For 18 crystals of space group C2/m, we calculated the effective hole mass, effective electron mass and band gap with r2SCAN in GPAW, and the results are collected below.

| crystal | hole mass (mₑ) | electron mass (mₑ) | band gap (eV) |
|---|---|---|---|
| HfTiO4 | 3.339 | 3.23 | 3.7 |
| Na2TaO3 | 1.846 | 2.19 | 1.0 |
| Y4Hf2TiSnO14 | 1.105 | 1.82 | 3.5 |
| ZrSi2GeO8 | 1.528 | 1.17 | 3.7 |
| YSc2In2N5 | 0.570 | 0.73 | 1.8 |
| Na2CO3 | 3.039 | 0.61 | 4.8 |
| Sc2AlIn2N5 | 0.718 | 0.55 | 2.0 |
| Tl2CO3 | 2.291 | 0.50 | 2.8 |
| Al4GeO8 | 4.426 | 0.44 | 4.8 |
| K5Br2Cl3 | 1.892 | 0.42 | 5.3 |
| In2CoAg3O6 | 1.012 | 0.41 | 1.0 |
| K4Ag2AsP | 1.835 | 0.40 | 1.5 |
| Mg4ZnO5 | 1.253 | 0.36 | 4.4 |
| YScAlN3 | 0.426 | 0.34 | 0.8 |
| Zn2As2O7 | 1.563 | 0.31 | 2.7 |
| SiSn3O8 | 1.527 | 0.25 | 2.2 |
| TlCu7O4 | 0.492 | 0.22 | 0.8 |
| YInN2 | 0.625 | 0.19 | 1.7 |

The effective hole mass is largest for Al4GeO8 and smallest for YScAlN3, at 4.426 mₑ and 0.426 mₑ respectively. There is a general tendency here: where the effective hole mass is larger, the band gap is usually larger as well.

Comparing Na2TaO3 and Y4Hf2TiSnO14 shows an exception. The effective hole mass is larger for Na2TaO3 (1.846 mₑ) than for Y4Hf2TiSnO14 (1.105 mₑ). The band gap, however, is smaller for Na2TaO3 (1.0 eV) than for Y4Hf2TiSnO14 (3.5 eV). The mean effective hole mass is 0.585 mₑ for the 4 crystals that contain nitrogen and 1.939 mₑ for all the others.